Calculated values of the band gap, volume per atom and formation energy for 13 crystals that contain selenium are collected in the table. The calculations used AM05 in VASP 6.6.1.

\begin{tabular}{lrrrr}
\hline
crystal & structure & band gap (eV) & volume per atom (Å³) & formation energy (eV/atom) \\
\hline
Hg5Se2S3 & I-4m2 & 0.00 & 27.1 & -0.171 \\
NbAsSe4 & Cmmm & 0.00 & 24.2 & -0.231 \\
CoPd3Te2Se2 & P3m1 & 0.00 & 18.4 & -0.259 \\
Ga4Ge2SeS & I-4 & 0.50 & 22.9 & -0.270 \\
NbBiSe4 & Cmmm & 0.00 & 27.8 & -0.314 \\
GaInSe2 & Pmn2\_1 & 0.92 & 24.6 & -0.455 \\
SnPb3Se4 & Pm-3m & 0.00 & 28.2 & -0.497 \\
Pb7Se3S4 & R-3m & 0.26 & 27.0 & -0.520 \\
Cd4TeSe3 & Pmm2 & 0.40 & 30.1 & -0.533 \\
Cd5Se2S3 & I-4m2 & 0.81 & 26.4 & -0.577 \\
MgZnSe2 & Imma & 0.00 & 19.4 & -0.784 \\
Mg6TeSeS4 & P3m1 & 1.27 & 24.9 & -1.187 \\
Lu2MgSe4 & spinel & 1.41 & 26.4 & -1.647 \\
\hline
\end{tabular}

For the volume per atom, the extremes are Cd4TeSe3 at 30.1 Å³ and CoPd3Te2Se2 at 18.4 Å³. In this table, no clear link between the volume per atom and the formation energy can be seen. The volume per atom of GaInSe2 (24.6 Å³) is close to that of Mg6TeSeS4 (24.9 Å³). Their formation energy, however, differs clearly: -0.455 eV/atom for GaInSe2, -1.187 eV/atom for Mg6TeSeS4.